Set out below are the lattice parameter c and volume per atom of 6 crystals of space group R3 that contain selenium. Every value was calculated with SIESTA 5.4.2, using WC.

| crystal | c (Å) | volume per atom (Å³) |
|---|---|---|
| ZnCd5Se6 | 20.89 | 27.4 |
| ScGa2InSe6 | 18.11 | 23.4 |
| ScAlGaInSe6 | 17.91 | 23.0 |
| Al2GaInSe6 | 17.75 | 22.3 |
| Y3Au3Se4S2 | 17.68 | 25.4 |
| Al3GaSe6 | 17.39 | 20.9 |

At 20.89 Å, the lattice parameter c of ZnCd5Se6 is the largest in the table, whereas that of Al3GaSe6, at 17.39 Å, is the smallest. A larger lattice parameter c tends to accompany a larger volume per atom in this table. Compare ScAlGaInSe6 with Y3Au3Se4S2: the lattice parameter c is larger for ScAlGaInSe6 (17.91 Å, against 17.68 Å), whereas the volume per atom is smaller (23.0 Å³, against 25.4 Å³). For the other crystals the mean lattice parameter c is 18.89 Å, while for the 3 that contain aluminium it is 17.68 Å.